Each row of the table belongs to one of 8 point defects in crystals that contain bromine and shows its gap between filled and empty levels, maximum atomic spin moment and distance to the site's neighbours, as VASP 6.6.1 calculates them with rev-vdW-DF2.

| crystal | crystal structure | defect | gap between filled and empty levels (eV) | max. spin moment of an atom (μB) | mean distance to neighbours (Å) |
|---|---|---|---|---|---|
| BrF3 | Cmc2_1 | 25% Te | 0.48 | 0.5 | 1.9235 |
| BeBr2 | Ibam | 12.5% Se | 0.69 | 0.5 | 2.2022 |
| Bi2BrClO2 | P4mm | Pb-doped, cell of 24 atoms | 0.00 | 0.2 | 2.4106 |
| TiBr3 | R-3 | 12.5% Mn | 0.04 | 4.3 | 2.6322 |
| NbBr4 | C2/m | 4.17% Te | 0.00 | 0.6 | 2.7050 |
| CrGaS2Br2 | Pmm2 | 25% Hg | 0.00 | 2.8 | 2.7376 |
| BiBr3 | C2/m | Sn-doped, cell of 32 atoms | 0.11 | 0.3 | 2.8206 |
| BiSBr | Pnma | Se-doped, cell of 24 atoms | 0.24 | 0.4 | 2.9431 |

In this table, the gap between filled and empty levels and the maximum atomic spin moment show no clear relation.